### Point defects in crystals that contain aluminium: maximum shift of a host atom and outward shift of the neighbours

We calculated maximum shift of a host atom and outward shift of the neighbours for 13 point defects in crystals that contain aluminium with PET-OMat-S, using UPET 0.3.1, and put the results in the table below.

<table>
<tr><th>crystal</th><th>crystal structure</th><th>defect</th><th>max. shift of a host atom (Å)</th><th>mean outward shift of neighbours (Å)</th></tr>
<tr><td>Al3SbAsP</td><td>P3m1</td><td>Al vacancy (next to 3 P and 1 Sb), cell of 23 atoms</td><td>0.55</td><td>-0.15</td></tr>
<tr><td>AlAsO4</td><td>I-4</td><td>O vacancy, cell of 29 atoms</td><td>0.51</td><td>-0.24</td></tr>
<tr><td>AlGaInP3</td><td>P3m1</td><td>P vacancy (next to 3 Al and 1 Ga), cell of 23 atoms</td><td>0.42</td><td>-0.08</td></tr>
<tr><td>Al5In2As4P3</td><td>R3m</td><td>In vacancy (next to 1 As and 3 P), cell of 41 atoms</td><td>0.30</td><td>-0.27</td></tr>
<tr><td>AlGa3In2N6</td><td>P3m1</td><td>Al-on-In antisite (site 2 of 2), cell of 36 atoms</td><td>0.25</td><td>-0.21</td></tr>
<tr><td>InAlN2</td><td>P3m1</td><td>In vacancy, cell of 35 atoms</td><td>0.23</td><td>0.05</td></tr>
<tr><td>Al3Ga5N8</td><td>P3m1</td><td>Ga vacancy (site 5 of 5), cell of 47 atoms</td><td>0.21</td><td>0.20</td></tr>
<tr><td>Cr2AlC</td><td>P6_3/mmc</td><td>Cr vacancy, cell of 31 atoms</td><td>0.08</td><td>-0.07</td></tr>
<tr><td>AlGaAsP</td><td>Pmm2</td><td>As-on-P antisite, cell of 32 atoms</td><td>0.07</td><td>0.07</td></tr>
<tr><td>Al2Ga2AsP3</td><td>Amm2</td><td>P-on-As antisite, cell of 32 atoms</td><td>0.07</td><td>-0.06</td></tr>
<tr><td>TiNbAl2Ru4</td><td>R-3m</td><td>Nb-on-Al antisite, cell of 32 atoms</td><td>0.07</td><td>-0.01</td></tr>
<tr><td>Al2Ga2As3P</td><td>Cm</td><td>Ga-on-As antisite (site 2 of 3), cell of 32 atoms</td><td>0.07</td><td>0.02</td></tr>
<tr><td>AlGaTe2</td><td>–</td><td>Al-on-Ga antisite, sheet, cell of 36 atoms</td><td>0.04</td><td>0.02</td></tr>
</table>

The largest outward shift of the neighbours in the table belongs to the Ga vacancy in Al3Ga5N8, at 0.20 Å, and the smallest to the In vacancy in Al5In2As4P3, at -0.27 Å. Maximum shift of a host atom and outward shift of the neighbours mostly pull in opposite directions in this table.

It doesn't hold for the In vacancy in InAlN2 compared with the P-on-As antisite in Al2Ga2AsP3. Its maximum shift of a host atom is larger (0.23 Å against 0.07 Å), yet its outward shift of the neighbours, at 0.05 Å, is larger than that of the P-on-As antisite in Al2Ga2AsP3, at -0.06 Å. The Ga vacancy in Al3Ga5N8 and the Nb-on-Al antisite in TiNbAl2Ru4 don't follow it either: the Ga vacancy in Al3Ga5N8 has the larger maximum shift of a host atom, 0.21 Å to 0.07 Å for the Nb-on-Al antisite in TiNbAl2Ru4, but an outward shift of the neighbours of 0.20 Å, which is larger than the -0.01 Å of the Nb-on-Al antisite in TiNbAl2Ru4.